### On the volume per atom and density of crystals that contain molybdenum

For 7 crystals that contain molybdenum, the volume per atom and density were calculated with PBE using SIESTA 5.4.2, and the results are gathered in the following table. The mean atomic mass listed in the table is not a result of the calculations but follows directly from the chemical formula.

| crystal | mean atomic mass (u) | volume per atom (Å³) | density (g/cm³) |
|---|---|---|---|
| CrMoCN (Cm) | 43.49 | 9.8 | 7.36 |
| Ti5MoC6 (C2/m) | 33.95 | 10.2 | 5.53 |
| MoN (NiAs type) | 54.98 | 10.2 | 8.93 |
| TiMoN (Imma) | 52.61 | 12.2 | 7.17 |
| Al2RhMo (P4/mmm) | 63.21 | 14.5 | 7.24 |
| TiMo (CsCl type) | 71.91 | 16.0 | 7.49 |
| TaMo2 (Fmmm) | 124.28 | 16.6 | 12.45 |

On the whole, crystals with a higher mean atomic mass also tend to have a larger volume per atom, although the tendency is not without exceptions. The comparison between CrMoCN and Ti5MoC6 does not fit this picture. The mean atomic mass of CrMoCN is 43.49 u, higher than the 33.95 u of Ti5MoC6, but the volume per atom of CrMoCN is smaller, at 9.8 Å³ compared with 10.2 Å³.